**A look at effective electron mass and band gap across crystals of three elements**

Below you'll find the effective electron mass and band gap of 6 crystals of three elements. Everything was calculated in VASP 6.6.1 at the PBE level. Just to be clear, the mean atomic mass comes from the formula, not from the calculations.

| crystal | structure | electron mass (mₑ) | mean atomic mass (u) | band gap (eV) |
|---|---|---|---|---|
| TiSi5C6 | P31m | 0.66 | 22 | 1.723 |
| K3NaH4 | Pmmm | 0.51 | 18 | 2.850 |
| Cd2B2O5 | P-1 | 0.43 | 36 | 2.453 |
| TiCd2O4 | Pbam | 0.27 | 48 | 1.446 |
| Zr3Ge3N8 | Imm2 | 0.26 | 43 | 0.736 |
| NaAg4Br5 | C2/m | 0.22 | 85 | 1.085 |

The range of band gap runs from 0.736 eV for Zr3Ge3N8 up to 2.850 eV for K3NaH4. Band gap and mean atomic mass mostly pull in opposite directions in this table. One exception is Cd2B2O5 against TiSi5C6: Cd2B2O5 has the larger band gap (2.453 eV versus 1.723 eV), but its mean atomic mass is higher, 36 u versus 22 u.